Mean nearest-neighbour distance, band gap and density of crystals that contain indium

This table gives calculated mean nearest-neighbour distance, band gap and density for 7 crystals that contain indium. The method is SOGGA11, and the calculations were done in VASP. The mean atomic mass is given for reference. It is derived from the formula, not computed.

```
crystal          mean nearest-neighbour distance (Å)  band gap (eV)  density (g/cm³)  mean atomic mass (u)
In5Fe6Pb (Immm)                                 2.71            0.0             8.01                 93.03
InFe (P6/mmm)                                   2.72            0.0             7.35                 85.33
InFe2Pb (Imm2)                                  2.72            0.0             9.17                108.43
InFe6Pb5 (Imm2)                                 2.74            0.0            10.17                123.82
ScInN2 (P4/nmm)                                 2.25            0.7             6.43                 46.95
InAlN2 (P-4m2)                                  1.97            1.3             5.51                 42.45
InGaZnO4 (R3m)                                  2.01            1.6             6.16                 44.85
```

Crystals with a higher density tend to have a larger mean nearest-neighbour distance as well. Compare In5Fe6Pb with InFe. With 8.01 g/cm³ against 7.35 g/cm³, In5Fe6Pb has the higher density. Its mean nearest-neighbour distance, however, is smaller, at 2.71 Å against 2.72 Å. The mean nearest-neighbour distance ranges from 1.97 Å for InAlN2 to 2.74 Å for InFe6Pb5.